Using r2SCAN as implemented in VASP, the change in volume per atom, substitution energy and gap between filled and empty levels of 8 sodium-doped crystals were calculated. The results are shown below.

| crystal | crystal structure | defect | change in volume (%) | substitution energy (eV) | gap between filled and empty levels (eV) |
|---|---|---|---|---|---|
| SiC | P6_3mc | Na-doped, cell of 32 atoms | 2.79 | 6.76 | 0.0 |
| KNO3 | R3m | Na-doped, cell of 35 atoms | −3.02 | 0.52 | 3.5 |
| K4HgP2 | R-3m | Na-doped, cell of 28 atoms | −1.69 | 0.27 | 1.3 |
| Cu2ZnSnSe4 | I-42m | Na-doped, cell of 32 atoms | 0.20 | 0.55 | 0.0 |
| KH | rock salt | Na-doped, cell of 32 atoms | −2.44 | 0.26 | 3.6 |
| Si2N2O | Cmc2_1 | Na-doped, cell of 30 atoms | 1.62 | 9.64 | 0.3 |
| KBrO3 | R3m | Na-doped, cell of 35 atoms | −0.58 | 0.62 | 4.0 |
| LiZrAlPd | F-43m | Na-doped, cell of 32 atoms | 1.15 | 1.52 | 0.9 |

The change in volume per atom and the gap between filled and empty levels tend to move in opposite directions: a larger change in volume per atom usually comes with a smaller gap between filled and empty levels. For Na-doped KBrO3 (change in volume per atom −0.58 %, gap between filled and empty levels 4.0 eV) and Na-doped KNO3 (change in volume per atom −3.02 %, gap between filled and empty levels 3.5 eV), the tendency fails: the larger change in volume per atom belongs to Na-doped KBrO3, yet its gap between filled and empty levels is larger.